Point defects in crystals that contain nitrogen and their calculated maximum gap near the Fermi level and substitution energy

For 9 point defects in crystals that contain nitrogen, the maximum gap near the Fermi level and substitution energy given below were obtained from PBEsol calculations performed in VASP 6.6.1.

```
crystal,crystal structure,defect,max. gap near the Fermi level (eV),substitution energy (eV)
Hf3N4,I-43d,"Ge-doped, cell of 28 atoms",0.3,7.1
ScInN2,Pmm2,"Pb-doped, cell of 24 atoms",0.4,2.3
Sc3InN4,C2/m,"Ga-doped, cell of 32 atoms",0.6,-0.5
Si3Ge3N8,R-3m,"C-doped, cell of 28 atoms",0.8,3.7
InAlN2,P3m1,"Cd-doped, cell of 36 atoms",1.0,4.5
GaN,wurtzite,"Pb-doped, cell of 36 atoms",1.1,4.3
ZrNCl,–,"I-doped, sheet, cell of 24 atoms",1.8,0.9
SiN2,Pa-3,"As-doped, cell of 24 atoms",3.1,5.7
MgSiN2,Pna2_1,"O-doped, cell of 32 atoms",3.5,0.4
```

With 7.1 eV, Ge-doped Hf3N4 shows the highest substitution energy of the crystals listed, whereas Ga-doped Sc3InN4 shows the lowest substitution energy, -0.5 eV. In this set, substitution energy and maximum gap near the Fermi level do not appear to be related in any clear way. Only neutral defects are treated, and their energies are referenced to the pure elements, with which atoms are exchanged.